# Fermi velocity and density for a set of crystals with the rock-salt structure that contain nitrogen

We calculated the Fermi velocity and density of 6 crystals with the rock-salt structure that contain nitrogen with PBEsol in ABINIT 10.8.3, and the table summarizes the results.

```
crystal  mean Fermi velocity (×10⁵ m/s)  density (g/cm³)
WN                                 8.37           16.386
HfN                               11.02           14.057
ZrN                               10.30            7.402
MnN                                5.21            6.873
VN                                 4.56            6.383
TiN                                7.37            5.529
```

WN has the highest density in the table (16.386 g/cm³), and TiN the lowest (5.529 g/cm³). Crystals with a higher density mostly have a higher Fermi velocity as well, though this is a tendency and not a strict rule. Compare WN with HfN. Although WN has the higher density (16.386 g/cm³ versus 14.057 g/cm³), its Fermi velocity of 8.37 ×10⁵ m/s is lower than the 11.02 ×10⁵ m/s of HfN.